Below are the maximum shift of a host atom, outward shift of the neighbours and gap between filled and empty levels of 14 oxygen vacancies. All values were calculated with PBEsol, using the unnamed plane-wave code.

```
crystal     crystal structure                                                     defect  max. shift of a host atom (Å)  mean outward shift of neighbours (Å)  gap between filled and empty levels (eV)
MgZn7O8                  Amm2                  O vacancy (site 1 of 5), cell of 31 atoms                           0.22                                 −0.20                                     1.730
Zn3Al2SnO8                 Cm                  O vacancy (site 8 of 8), cell of 27 atoms                           0.27                                 −0.11                                     1.346
InGaZnO4                 Imma  O vacancy (next to 2 Ga, 1 In and 1 Zn), cell of 27 atoms                           0.73                                 −0.07                                     1.326
La5YO9                     Cm                  O vacancy (site 4 of 9), cell of 44 atoms                           0.15                                  0.10                                     0.462
Ga4InCu3O8               Pmm2                  O vacancy (site 4 of 4), cell of 31 atoms                           0.54                                 −0.02                                     0.000
LaLuY2O6                   Pm         O vacancy (next to 2 La and 2 Y), cell of 29 atoms                           0.07                                  0.01                                     0.652
LuScSi2O7                  C2                  O vacancy (site 3 of 4), cell of 32 atoms                           0.31                                 −0.30                                     3.834
MgZn4O5                   I-4                 O vacancy (next to 4 Zn), cell of 39 atoms                           0.22                                 −0.22                                     1.750
Mg3MnO4                  C2/m        O vacancy (next to 5 Mg and 1 Mn), cell of 31 atoms                           0.11                                  0.00                                     0.632
GaInO3                     Cm                  O vacancy (site 2 of 6), cell of 29 atoms                           0.44                                 −0.31                                     1.867
MgSnO2                 P2_1/m        O vacancy (next to 3 Mg and 1 Sn), cell of 31 atoms                           0.52                                  0.00                                     0.496
AlIn2Cu3O6               C2/m        O vacancy (next to 1 Al and 1 Cu), cell of 35 atoms                           0.34                                 −0.03                                     1.306
LaYNb2O8                   C2                  O vacancy (site 1 of 4), cell of 23 atoms                           0.18                                  0.03                                     0.858
ThHf2O6                 P-31m                                O vacancy, cell of 26 atoms                           0.10                                  0.02                                     1.038
```

The outward shift of the neighbours ranges from −0.31 Å for the O vacancy in GaInO3 to 0.10 Å for the O vacancy in La5YO9. The gap between filled and empty levels tends to fall as the outward shift of the neighbours rises. Compare the O vacancy in LaYNb2O8 with the O vacancy in Ga4InCu3O8: the outward shift of the neighbours is 0.03 Å and −0.02 Å, so the O vacancy in LaYNb2O8 has the larger outward shift of the neighbours. The gap between filled and empty levels of the O vacancy in LaYNb2O8 (0.858 eV) is nevertheless larger than that of the O vacancy in Ga4InCu3O8 (0.000 eV).